This table gives the change in volume per atom and distance to the site's neighbours of 14 point defects in crystals that contain tin. The figures were calculated, using PBE within SIESTA 5.4.2.

```
crystal	crystal structure	defect	change in volume (%)	mean distance to neighbours (Å)
KSn2Cl5	I4/mcm	Rb-doped, cell of 32 atoms	1.1	3.5025
SnPbTe2	R-3m	25% Sb	-1.2	3.2226
LaAuSn	P6_3mc	25% Li, +1.2% biaxial strain in the (0001) plane	0.1	3.1077
Ni3Cu3Sn2	P-6m2	11.1% Ag	2.0	2.7557
Si3Ge4Sn	Amm2	6.25% Bi, −2.4% biaxial strain in the (010) plane	2.3	2.7311
LaCu2Sn2	P4/nmm	25% Sb	-0.1	2.6427
SiGe2Sn	Pm	16.7% As	1.3	2.6035
Si3Sn	P-4m2	In-doped, cell of 32 atoms	-0.1	2.5820
Si4Ge3Sn3	R3m	8.33% P	0.4	2.5586
Cu2ZnSnS4	I-4	25% Mn, −0.8% biaxial strain in the (001) plane	2.6	2.3629
Ba2TiSnO6	P4mm	16.7% F	12.1	2.3434
CdSnO3	R32	Bi-doped, cell of 30 atoms	2.1	2.2961
Mg2SiSnN4	I-4	6.25% S	4.5	2.2197
SiGeSn2O8	Cmmm	Bi-doped, cell of 24 atoms	3.9	2.2094
```

The largest change in volume per atom in the table belongs to Ba2TiSnO6 with 16.7% F, at 12.1 %, and the smallest to SnPbTe2 with 25% Sb, at −1.2 %. As a general trend, a crystal with a larger change in volume per atom tends to have a smaller distance to the site's neighbours. The trend does not hold for Ni3Cu3Sn2 with 11.1% Ag and In-doped Si3Sn. Although the change in volume per atom of Ni3Cu3Sn2 with 11.1% Ag is larger (2.0 % against −0.1 %), its distance to the site's neighbours of 2.7557 Å is larger than the 2.5820 Å of In-doped Si3Sn. Compare also Si3Ge4Sn with 6.25% Bi with Si4Ge3Sn3 with 8.33% P. Of the two, Si3Ge4Sn with 6.25% Bi has the larger change in volume per atom, 2.3 % as opposed to 0.4 %, and yet the larger distance to the site's neighbours, 2.7311 Å as opposed to 2.5586 Å. The 3 crystals that contain oxygen have a mean change in volume per atom of 6.0 %, the others a mean of 1.2 %.